Here we compare 15 boron vacancies by their defect formation energy, maximum shift of a host atom and outward shift of the neighbours. The values are not measured but calculated, with r2SCAN in VASP 6.6.1.

| crystal | crystal structure | defect | defect formation energy (eV) | max. shift of a host atom (Å) | mean outward shift of neighbours (Å) |
|---|---|---|---|---|---|
| AlBSb2 | R3m | B vacancy, cell of 27 atoms | -0.587 | 1.58 | -0.19 |
| BAsO4 | I-4 | B vacancy, cell of 29 atoms | 10.668 | 0.71 | -0.09 |
| YB6 | Pm-3m | B vacancy, cell of 27 atoms | 2.390 | 0.11 | -0.06 |
| B2SbAs | R3m | B vacancy (next to 1 As and 3 Sb), cell of 31 atoms | 0.832 | 0.08 | -0.05 |
| VB2 | P6/mmm | B vacancy, cell of 23 atoms | 0.880 | 0.04 | -0.04 |
| NaPt3B | P6/mmm | B vacancy, cell of 29 atoms | 1.847 | 0.12 | -0.04 |
| ReB2 | P6_3/mmc | B vacancy, cell of 53 atoms | 2.671 | 0.04 | -0.03 |
| B | R-3m | B vacancy (6-fold site), cell of 47 atoms | 4.582 | 0.24 | -0.02 |
| Fe2B | I4/mcm | B vacancy, cell of 23 atoms | 1.693 | 0.09 | -0.02 |
| MnB2 | P6/mmm | B vacancy, cell of 23 atoms | 0.892 | 0.03 | -0.01 |
| LaB6 | Pm-3m | B vacancy, cell of 27 atoms | 2.828 | 0.03 | -0.01 |
| Ni20Sn3B6 | Fm-3m | B vacancy, cell of 28 atoms | 1.905 | 0.03 | 0.01 |
| YB4 | P4/mbm | B vacancy (site 1 of 3), cell of 39 atoms | 2.069 | 0.26 | 0.04 |
| GaB5As6 | Pmm2 | B vacancy (site 3 of 3), cell of 23 atoms | 2.332 | 0.13 | 0.06 |
| LaRh3B2 | P6/mmm | B vacancy, cell of 35 atoms | 0.706 | 0.15 | 0.12 |

There is no obvious connection here between maximum shift of a host atom and outward shift of the neighbours.

All defects considered here are neutral. Their energies are given for atoms exchanged with the pure elements.